## Screening results: band gaps for crystals of space group Cm that contain nitrogen

Using GPAW with PBE, we computed the band gaps for a set of 7 crystals of space group Cm that contain nitrogen, listed in the table that follows. The crystal structures were relaxed beforehand with PBEsol. The column with the mean atomic mass needs no calculation, since it follows from the chemical formula.

| crystal | mean atomic mass (u) | band gap (eV) |
|---|---|---|
| Zr5HfN6 | 60 | 0.0 |
| In4AsN3 | 72 | 0.0 |
| CdGe2SnN4 | 54 | 0.2 |
| YSc4Al2N7 | 30 | 0.3 |
| HfSiGeN4 | 48 | 0.4 |
| Al2GaInN4 | 37 | 1.8 |
| Y2Al3GaN6 | 34 | 2.2 |

Crystals with a larger band gap mostly have a lower mean atomic mass, though the trend is not strict. Not every crystal fits, though. Al2GaInN4 has a band gap of 1.8 eV against 0.3 eV for YSc4Al2N7, but its mean atomic mass, at 37 u, is higher than the 30 u of YSc4Al2N7.